Point defects in crystals that contain aluminium: maximum gap near the Fermi level and outward shift of the neighbours

Values of maximum gap near the Fermi level and outward shift of the neighbours are given for 6 point defects in crystals that contain aluminium. All were calculated with PBEsol in Quantum ESPRESSO.

| crystal | crystal structure | defect | max. gap near the Fermi level (eV) | mean outward shift of neighbours (Å) |
|---|---|---|---|---|
| Y3AlN4 | P-43m | N vacancy, cell of 31 atoms | 0.352 | 0.231 |
| AlGa2InO6 | R3 | Al vacancy, cell of 39 atoms | 2.474 | 0.191 |
| InAlN2 | P3m1 | N-on-Al antisite, cell of 36 atoms | 0.586 | 0.170 |
| Al2GaAsP2 | P3m1 | P-on-As antisite, cell of 24 atoms | 1.300 | -0.057 |
| Ga3AlN4 | P3m1 | N vacancy (site 2 of 4), cell of 31 atoms | 1.829 | -0.071 |
| LaYAl2O6 | R32 | Al-on-La antisite, cell of 40 atoms | 4.246 | -0.490 |

The maximum gap near the Fermi level is largest for the Al-on-La antisite in LaYAl2O6 (4.246 eV) and smallest for the N vacancy in Y3AlN4 (0.352 eV). The table shows a tendency for the outward shift of the neighbours to be smaller in crystals whose maximum gap near the Fermi level is larger.

An exception is the Al vacancy in AlGa2InO6: its maximum gap near the Fermi level is larger than that of the P-on-As antisite in Al2GaAsP2 (2.474 eV against 1.300 eV), but its outward shift of the neighbours is larger (0.191 Å against -0.057 Å). The 3 crystals that contain nitrogen have a mean maximum gap near the Fermi level of 0.922 eV, the remaining ones a mean of 2.673 eV.